This table covers 6 crystals that contain cadmium. The columns give volume per atom, lattice thermal conductivity at 300 K, longitudinal speed of sound and elastic constant C11, calculated with PET-OMAD-S in UPET.

```
crystal,structure,volume per atom (Å³),lattice thermal conductivity at 300 K (W/(m K)),longitudinal speed of sound (km/s),C11 (GPa)
CdZnS2,P-4m2,21.8,16,4.66,106.1
CdSe,zinc blende,28.1,9,3.54,62.0
CdZnS2,P3m1,21.9,7,4.60,93.8
MgCd2Te3,P3m1,33.9,5,3.25,58.2
CdHgS2,P3m1,25.0,2,3.56,80.7
CdAg2SiSe4,I-42m,25.0,1,3.70,69.0
```

MgCd2Te3 has the largest volume per atom in the table, 33.9 Å³. The smallest volume per atom belongs to CdZnS2 (P-4m2), with 21.8 Å³. Sorted by elastic constant C11, the crystals show a mostly falling volume per atom. A crystal with a higher elastic constant C11 usually has a smaller volume per atom. Split the table by whether the crystals contain sulfur. The 3 that do have a mean volume per atom of 22.9 Å³. The others have a mean of 29.0 Å³.